Calculated values of band gaps for 15 crystals that contain oxygen are collected in the table. The calculations used G0W0@PBEsol in VASP 6.6.1. The crystal structures were relaxed beforehand with another method, PBE. Only the formula is needed for the mean atomic mass, so this column is not a calculated result.

| crystal | mean atomic mass (u) | band gap (eV) |
|---|---|---|
| CsClO4 (F-43m) | 38.73 | 8.6 |
| RbClO4 (F-43m) | 30.82 | 8.5 |
| Al2O3 (C2/m) | 20.39 | 7.0 |
| ZrHf3O8 (P-4m2) | 62.89 | 6.1 |
| ZrHfO4 (I4_1/a) | 55.62 | 6.0 |
| LaAlO3 (R-3c) | 42.78 | 5.9 |
| LiAlO2 (P3m1) | 16.48 | 4.3 |
| GeO2 (I4_1/amd) | 34.88 | 4.1 |
| Ti3GeO8 (P-4m2) | 28.69 | 3.8 |
| Na2TiWO6 (R3) | 37.37 | 3.7 |
| MgZnO2 (Pmc2_1) | 30.42 | 3.6 |
| TaSbO5 (Pm) | 54.67 | 2.6 |
| TeO3 (R-3c) | 43.90 | 2.4 |
| NbNO (I4_1md) | 40.97 | 1.9 |
| AlInCu2O4 (P-3m1) | 41.61 | 1.6 |

No clear link between the mean atomic mass and the band gap can be seen here. For RbClO4 and MgZnO2, similar values of mean atomic mass, 30.82 u and 30.42 u, come with distinct values of band gap, 8.5 eV and 3.6 eV. At the top of the range, CsClO4 reaches a band gap of 8.6 eV. At the bottom stands AlInCu2O4 with 1.6 eV.